### Films with (100) faces: maximum atomic spin moment and work function

This data set lists the maximum atomic spin moment and work function of 7 films with (100) faces, all calculated with PBE+rVV10L in VASP. The geometries were not relaxed with the method used for the values here, but with PBEsol.

| crystal | crystal structure | film | max. spin moment of an atom (μB) | work function (eV) |
|---|---|---|---|---|
| FeCo(100) | Cmmm | 8.4 Å | 2.88 | 4.2 |
| Fe4Ni(100) | – | 12 Å, Fe at the surface | 2.79 | 4.2 |
| Fe3NiRu(100) | – | 12 Å, Ru at the surface | 2.45 | 4.8 |
| VNi4Si2Ge(100) | – | 9 Å, V at the surface | 1.69 | 4.2 |
| VPd3(100) | I4/mmm | 7.6 Å | 1.30 | 4.8 |
| Ni5Pd(100) | – | 8 Å, Ni at the surface | 0.79 | 4.6 |
| Ni3PdPt2(100) | – | 8 Å, Pt at the surface | 0.76 | 5.5 |

In most cases, a crystal whose maximum atomic spin moment is larger has a work function that is smaller, although there are exceptions. Compare Fe3NiRu(100) with Ni5Pd(100). Although Fe3NiRu(100) has the larger maximum atomic spin moment (2.45 μB, against 0.79 μB for Ni5Pd(100)), its work function of 4.8 eV is larger than the 4.6 eV of Ni5Pd(100). FeCo(100) has the largest maximum atomic spin moment in this set, 2.88 μB, while Ni3PdPt2(100) has the smallest, 0.76 μB. Averaged over the 3 crystals that contain iron, the maximum atomic spin moment is 2.71 μB. For the remaining crystals the mean is 1.14 μB.